# Debye temperature and density of crystals of space group P4/mmm that contain copper

The table lists the Debye temperature and density of 13 crystals of space group P4/mmm that contain copper, calculated with SevenNet-l3i5 in SevenNet 0.13.0.

```
crystal  elastic Debye temperature (K)  density (g/cm³)
KCuCl2                           232.5            2.982
Al4CuAg                          318.6            4.320
CuAgCl2                          146.4            5.068
Y2InCu                           220.9            6.037
LiZnCu2                          309.4            6.487
AlNi2Cu                          408.2            7.521
MnZn2Cu                          288.4            7.820
ZnGaCu2                          188.8            8.129
TaAl2Cu                          334.2            8.345
AlCuRh2                          402.4            9.209
Hf2CuPt                          190.6           14.379
CuIr                             198.3           15.643
TaCuIr2                          286.4           17.674
```

TaCuIr2 has the highest density in the table, 17.674 g/cm³. The lowest value, 2.982 g/cm³, belongs to KCuCl2. The values show no systematic dependence of the Debye temperature on the density.